For 6 crystals that contain iodine we calculated the effective hole mass, effective electron mass and minimum direct gap with r2SCAN+rVV10 in VASP 6.6.1, and the results are in the table below. Before these calculations, all structures were relaxed with r2SCAN+D3(BJ). The mean atomic mass is simply derived from the formula, so it does not depend on the calculations.

```
crystal,structure,mean atomic mass (u),hole mass (mₑ),electron mass (mₑ),minimum direct gap (eV)
K2CdI2F2,P4/mmm,68.9,0.82,0.39,3.209
Be4I5Br3,P1,75.9,2.89,0.84,4.866
ZrIN,Pmmn,77.4,0.40,0.45,1.666
SI,Aea2,79.5,0.64,0.82,1.829
MgZnI4,P2/m,99.5,0.70,0.52,2.790
BiI,C2/m,167.9,0.49,0.20,0.955
```

The largest minimum direct gap in the table belongs to Be4I5Br3 (4.866 eV), the smallest minimum direct gap to BiI (0.955 eV). On the whole, the effective hole mass and the minimum direct gap go up together: a larger effective hole mass tends to come with a larger minimum direct gap. BiI and ZrIN do not follow this. The effective hole mass of BiI is larger (0.49 mₑ versus 0.40 mₑ), but its minimum direct gap of 0.955 eV is smaller than the 1.666 eV of ZrIN.